## Calculated Fermi velocities of crystals that contain silicon

The 6 crystals that contain silicon in the table below are compared by their Fermi velocities, which were computed with Quantum ESPRESSO 7.5 at the rVV10 level. Before these calculations, the structures of the crystals had been relaxed with a different method, PBE. The mean atomic mass in the table is not a result of the calculations, since it follows directly from the chemical formula.

\begin{tabular}{lrrr}
\hline
crystal & structure & mean Fermi velocity (×10⁵ m/s) & mean atomic mass (u) \\
\hline
HfVSi2 & Cmmm & 3.9 & 71.40 \\
SiGe & I-4m2 & 13.1 & 50.36 \\
SiGe & NiAs type & 11.1 & 50.36 \\
NbVSi2 & Cmmm & 4.9 & 50.00 \\
ZrVSi2 & Cmmm & 3.9 & 49.58 \\
Si3C & R3m & 6.3 & 24.07 \\
\hline
\end{tabular}

If the table is split into the 3 crystals that contain vanadium and the others, the mean Fermi velocity is 4.2 ×10⁵ m/s for the first group and 10.2 ×10⁵ m/s for the second. In this table, the Fermi velocity and the mean atomic mass do not seem to be related in any clear way.